Density of states near the Fermi level, surface energy and band gap for a set of films with (100) faces that contain indium

The density of states near the Fermi level, surface energy and band gap of 6 films with (100) faces that contain indium were computed with VASP, using r2SCAN, and are shown in the following table.

| crystal | crystal structure | film | DOS within 0.2 eV of the Fermi level (states/eV per atom) | surface energy (J/m²) | band gap (eV) |
|---|---|---|---|---|---|
| Hf2In5(100) | P4/mbm | 10.2 Å | 0.7 | 1.230 | 0.00 |
| In(100) | I4/mmm | 10.1 Å | 0.5 | 0.380 | 0.00 |
| La2InNi2(100) | P4/mbm | 11.3 Å | 0.8 | 1.131 | 0.00 |
| V2In(100) | I4/mmm | 7.9 Å | 1.1 | 2.240 | 0.00 |
| In2Ag(100) | I4/mcm | 13.6 Å | 0.4 | 0.654 | 0.00 |
| Cr2In(100) | I4/mmm | 9.0 Å | 0.6 | 1.865 | 0.00 |

Of the crystals in the table, V2In(100) has the highest surface energy (2.240 J/m²) and In(100) the lowest (0.380 J/m²). There is a tendency for the surface energy to be higher when the density of states near the Fermi level is higher. One exception is La2InNi2(100). Its density of states near the Fermi level is higher than that of Cr2In(100) (0.8 states/eV per atom against 0.6 states/eV per atom), and still its surface energy, at 1.131 J/m², is lower than that of Cr2In(100), at 1.865 J/m².